### Substitution energy and maximum gap near the Fermi level of selected arsenic-doped crystals

Using PBEsol within VASP, we calculated the substitution energy and maximum gap near the Fermi level of 12 arsenic-doped crystals. The results are collected in the table.

\begin{tabular}{lrrrr}
\hline
crystal & crystal structure & defect & substitution energy (eV) & max. gap near the Fermi level (eV) \\
\hline
LiNbO3 & R3c & As-doped, cell of 40 atoms & 5.74 & 2.7 \\
SiC & wurtzite & As-doped, cell of 48 atoms & 4.19 & 1.8 \\
Zn6SeS5 & P3m1 & As-doped, cell of 36 atoms & 2.57 & 1.5 \\
ZnCN2 & I-42d & As-doped, cell of 32 atoms & 2.48 & 2.6 \\
CdS & wurtzite & As-doped, cell of 48 atoms & 2.47 & 0.8 \\
Zn3HgS4 & Pm & As-doped, +2\% biaxial strain in the (010) plane, cell of 32 atoms & 2.38 & 0.9 \\
Ga2S3 & Cc & As-doped, cell of 40 atoms & 1.97 & 1.5 \\
Mg2Zn3Te5 & R3m & As-doped, cell of 40 atoms & 1.70 & 1.3 \\
ZnTe & wurtzite & As-doped, cell of 36 atoms & 1.08 & 1.3 \\
Si7Ge3 & R3m & As-doped, cell of 30 atoms & 0.54 & 0.3 \\
Si5Ge3 & Pm & As-doped, cell of 32 atoms & 0.53 & 0.4 \\
Si9Ge & I-4 & As-doped, cell of 40 atoms & 0.38 & 0.5 \\
\hline
\end{tabular}

The substitution energy ranges from 0.38 eV for As-doped Si9Ge to 5.74 eV for As-doped LiNbO3. In general, the substitution energy is higher where the maximum gap near the Fermi level is larger, although the relation is not strict. One departure from the trend concerns As-doped Mg2Zn3Te5 and As-doped CdS: the maximum gap near the Fermi level of As-doped Mg2Zn3Te5 is larger (1.3 eV versus 0.8 eV), yet its substitution energy (1.70 eV) is lower than that of As-doped CdS (2.47 eV). Crystals that contain germanium, 3 in number, show a mean substitution energy of 0.48 eV, whereas the others show a mean of 2.73 eV.

All defects are neutral, and their energies refer to the exchange of atoms with the pure elements.